The table below lists density of states near the Fermi level and maximum shift of a host atom for 8 point defects in crystals that contain tellurium, all calculated with r2SCAN in VASP.

```
crystal    crystal structure                                                defect  DOS within 0.4 eV of the Fermi level (states/eV per atom)  max. shift of a host atom (Å)
GaInTe2                 R-3m                   Te-on-In antisite, cell of 28 atoms                                                      0.406                           0.09
ThSbTe                P4/nmm                          Th vacancy, cell of 23 atoms                                                      0.242                           0.10
Bi2TeO2               I4/mmm                   Te-on-Bi antisite, cell of 25 atoms                                                      0.122                           0.17
GaSnTe2               P4/mmm                          Ga vacancy, cell of 31 atoms                                                      0.433                           0.18
In2TeSe                 R-3m                   Se-on-In antisite, cell of 28 atoms                                                      0.398                           0.21
GeSb2Te4                R-3m  Te vacancy (next to 3 Ge and 3 Te), cell of 27 atoms                                                      0.455                           0.25
ReMoTe2S2               Imm2                    S-on-Re antisite, cell of 24 atoms                                                      0.363                           0.29
GaIn2Te3               P-3m1                     In interstitial, cell of 25 atoms                                                      0.403                           3.09
```

Between the Te-on-In antisite in GaInTe2, at 0.09 Å, and the In interstitial in GaIn2Te3, at 3.09 Å, lie all other maximum shifts of a host atom of the table. Sorting the table by maximum shift of a host atom does not bring the densities of states near the Fermi level into any clear order. Averaged over the 3 crystals that contain indium, the maximum shift of a host atom is 1.13 Å, against 0.20 Å for the rest.